**Elastic constant C13, elastic constant C44, elastic constant C11 and transverse speed of sound computed for crystals that contain titanium**

For 11 crystals that contain titanium, the table reports the elastic constant C13, elastic constant C44, elastic constant C11 and transverse speed of sound, computed at the PBEsol level in the unnamed code.

\begin{tabular}{lrrrrr}
\hline
crystal & structure & C13 (GPa) & C44 (GPa) & C11 (GPa) & transverse speed of sound (km/s) \\
\hline
HfTiC2 & I4\_1/amd & 114.91 & 166.2 & 532 & 4.418 \\
Ti2Ta2VN5 & P-6m2 & 124.16 & 175.7 & 592 & 4.621 \\
Zr2TiTaN4 & P4/mmm & 131.63 & 132.3 & 624 & 4.361 \\
TiAlIrRu & P4mm & 154.92 & 121.9 & 350 & 3.223 \\
Ti3GaN2 & P6\_3/mmc & 129.41 & 142.3 & 364 & 4.758 \\
TiVGe & P-62m & 116.59 & 82.0 & 243 & 3.205 \\
ZrTiCo2Sb2 & P-4m2 & 83.33 & 69.7 & 261 & 3.219 \\
TiInN2 & P4/mmm & 148.85 & 94.0 & 414 & 3.859 \\
TiTaNbN3 & I4mm & 124.79 & 109.9 & 551 & 4.168 \\
TiNb2CN2 & P3m1 & 240.69 & 214.4 & 523 & 4.739 \\
Ti3VAl2N2 & P3m1 & 98.88 & 139.8 & 335 & 5.300 \\
\hline
\end{tabular}

The transverse speed of sound ranges from 3.205 km/s for TiVGe to 5.300 km/s for Ti3VAl2N2. Across the table, the elastic constant C44 mostly rises with the transverse speed of sound, though not in every case. One case that departs from this is Ti3VAl2N2, whose transverse speed of sound of 5.300 km/s exceeds the 4.621 km/s of Ti2Ta2VN5, while its elastic constant C44 of 139.8 GPa is lower than the 175.7 GPa of Ti2Ta2VN5. Although their transverse speed of sound is almost equal, 4.758 km/s for Ti3GaN2 and 4.739 km/s for TiNb2CN2, the elastic constant C44 differs markedly: 142.3 GPa against 214.4 GPa. Averaged over the 7 crystals that contain nitrogen, the transverse speed of sound is 4.544 km/s, while the remaining crystals average 3.516 km/s.